**Single layers and their electron affinity and maximum atomic spin moment**

The table below lists the electron affinity and maximum atomic spin moment of 9 single layers, as calculated with PBEsol in GPAW.

| crystal | electron affinity (eV) | max. spin moment of an atom (μB) |
|---|---|---|
| Na2ReBr6 | 5.2 | 2.17 |
| Na2ReI6 | 5.2 | 2.13 |
| CrBrO | 4.7 | 2.71 |
| CrSnTe3 | 4.7 | 2.80 |
| CrGaS2I2 | 5.0 | 2.66 |
| Na2ReI4Br2 | 5.1 | 2.14 |
| CrClO | 4.9 | 2.71 |
| CuF2 | 6.8 | 0.70 |
| MnPbI2Cl2 | 4.0 | 4.30 |

The largest maximum atomic spin moment is found for MnPbI2Cl2 and the smallest for CuF2. As the electron affinity increases, the maximum atomic spin moment mostly decreases. Not every pair follows this pattern. For Na2ReBr6 the electron affinity is 5.2 eV and for Na2ReI4Br2 it is 5.1 eV, so Na2ReBr6 has the larger electron affinity, yet the maximum atomic spin moment of Na2ReBr6, 2.17 μB, is larger than the 2.14 μB of Na2ReI4Br2.